**Table of density, mean nearest-neighbour distance and formation energy for crystals of space group P-3m1**

For 10 crystals of space group P-3m1, the table gives the density, mean nearest-neighbour distance and formation energy as calculated in VASP at the rev-vdW-DF2 level.

```json
[
  {"crystal": "SiGeC", "density (g/cm³)": 4.160, "mean nearest-neighbour distance (Å)": 1.925, "formation energy (eV/atom)": 0.13},
  {"crystal": "Ga2Cd2O5", "density (g/cm³)": 6.904, "mean nearest-neighbour distance (Å)": 2.133, "formation energy (eV/atom)": -1.50},
  {"crystal": "ReMoS4", "density (g/cm³)": 6.449, "mean nearest-neighbour distance (Å)": 2.406, "formation energy (eV/atom)": -0.71},
  {"crystal": "Ga2Ge2S5", "density (g/cm³)": 4.250, "mean nearest-neighbour distance (Å)": 2.525, "formation energy (eV/atom)": -0.51},
  {"crystal": "V3SnSe8", "density (g/cm³)": 5.760, "mean nearest-neighbour distance (Å)": 2.538, "formation energy (eV/atom)": -0.53},
  {"crystal": "ZrPtSe2S2", "density (g/cm³)": 6.343, "mean nearest-neighbour distance (Å)": 2.548, "formation energy (eV/atom)": -1.03},
  {"crystal": "TaPt2Se6", "density (g/cm³)": 8.821, "mean nearest-neighbour distance (Å)": 2.557, "formation energy (eV/atom)": -0.48},
  {"crystal": "TaMoTe4", "density (g/cm³)": 8.343, "mean nearest-neighbour distance (Å)": 2.768, "formation energy (eV/atom)": -0.27},
  {"crystal": "TiTaTe4", "density (g/cm³)": 7.691, "mean nearest-neighbour distance (Å)": 2.784, "formation energy (eV/atom)": -0.51},
  {"crystal": "Pt2Bi2Te5", "density (g/cm³)": 9.689, "mean nearest-neighbour distance (Å)": 2.877, "formation energy (eV/atom)": -0.21}
]
```

The density and the mean nearest-neighbour distance tend to rise together: a higher density usually comes with a larger mean nearest-neighbour distance. Ga2Cd2O5 and V3SnSe8 go against this tendency. Ga2Cd2O5 has the higher density (6.904 g/cm³ against 5.760 g/cm³), yet its mean nearest-neighbour distance is smaller: 2.133 Å against 2.538 Å. Averaged over the 3 crystals that contain tellurium, the density is 8.574 g/cm³. For the rest it is 6.098 g/cm³. The density ranges from 4.160 g/cm³ for SiGeC to 9.689 g/cm³ for Pt2Bi2Te5.